Calculated work function and mean nearest-neighbour distance of films with (110) faces

The values in the table below are the work function and mean nearest-neighbour distance of 15 films with (110) faces, calculated with PBE using SIESTA.

| crystal | crystal structure | film | work function (eV) | mean nearest-neighbour distance (Å) |
|---|---|---|---|---|
| ZrHfN2(110) | P4/mmm | 9.1 Å | 1.9 | 2.225 |
| NaLiGaPTe(110) | – | 10 Å, Na at the surface | 2.3 | 2.557 |
| CuSn4(110) | – | 8 Å, Sn at the surface | 3.8 | 2.702 |
| Zr2ZnPd(110) | – | 10 Å, Pd at the surface | 3.9 | 2.864 |
| NbCoPb(110) | half-Heusler | 10.6 Å | 4.0 | 2.532 |
| InAuSn(110) | C2/m | 10.7 Å | 4.0 | 2.855 |
| TiTaRu2(110) | – | 9 Å, Ru at the surface | 4.2 | 2.635 |
| Cu(110) | fcc | 5.0 Å | 4.2 | 2.509 |
| IrRu2Ge(110) | – | 8 Å, Ge at the surface | 4.3 | 2.664 |
| AlCo3Pt2(110) | – | 11 Å, Al at the surface | 4.3 | 2.595 |
| VNi2(110) | Immm | 10.2 Å | 4.5 | 2.449 |
| AlRu(110) | CsCl type | 4.2 Å | 4.6 | 2.598 |
| BeFeNi2(110) | P4/mmm | 7.2 Å | 4.6 | 2.279 |
| MgHgS2(110) | – | 11 Å, Hg at the surface | 4.6 | 2.635 |
| AlCo2Ru(110) | – | 8 Å, Ru at the surface | 5.0 | 2.451 |

In this set of crystals, knowing the mean nearest-neighbour distance tells you little about the work function. Among the crystals that contain aluminium, of which there are 3, the mean work function comes to 4.6 eV. The other crystals have a mean of 3.9 eV.